Point defects in crystals that contain nitrogen compared by maximum shift of a host atom, outward shift of the neighbours and density of states near the Fermi level

Computed with r2SCAN (VASP 6.6.1): maximum shift of a host atom, outward shift of the neighbours and density of states near the Fermi level for 13 point defects in crystals that contain nitrogen.

```
crystal,crystal structure,defect,max. shift of a host atom (Å),mean outward shift of neighbours (Å),DOS within 0.4 eV of the Fermi level (states/eV per atom)
Ti2NbMoN4,P-3m1,"Mo-on-Nb antisite, cell of 32 atoms",0.0,-0.014,0.56
TiW2CN2,P-6m2,"W-on-Ti antisite, cell of 24 atoms",0.0,-0.012,0.14
Zr2HfTiN4,Pmm2,"Zr-on-Hf antisite, cell of 32 atoms",0.0,0.035,0.35
Ti2AlN,P6_3/mmc,"Al-on-Ti antisite, cell of 32 atoms",0.0,-0.040,0.42
ZrTaNb2N4,P-6m2,"Zr-on-Nb antisite, cell of 32 atoms",0.0,0.038,0.26
Zr2Ti3N5,C2/m,"Zr-on-Ti antisite (site 1 of 2), cell of 30 atoms",0.1,0.053,0.39
ZrHf2CN2,P-3m1,"C vacancy, cell of 23 atoms",0.1,0.054,0.28
ZrTi2N3,P-3m1,"Zr-on-Ti antisite, cell of 24 atoms",0.1,0.057,0.36
HfNbCN,R3m,"N vacancy, cell of 27 atoms",0.1,0.058,0.34
Al2Ga2SbN3,Pm,"Ga vacancy (next to 1 N), cell of 31 atoms",0.1,0.069,0.17
Ti4CN3,Cmmm,"N vacancy (site 1 of 2), cell of 31 atoms",0.1,0.093,0.35
Ti3CN2,I4/mmm,"C vacancy, cell of 29 atoms",0.1,0.098,0.38
TiMoN2,P-3m1,"Ti vacancy, cell of 35 atoms",0.2,0.103,0.45
```

- Here the density of states near the Fermi level and the maximum shift of a host atom look unrelated.
- The 9 crystals that contain titanium have a mean density of states near the Fermi level of 0.38 states/eV per atom, the others 0.26 states/eV per atom.
- The highest density of states near the Fermi level belongs to the Mo-on-Nb antisite in Ti2NbMoN4 (0.56 states/eV per atom) and the lowest to the W-on-Ti antisite in TiW2CN2 (0.14 states/eV per atom).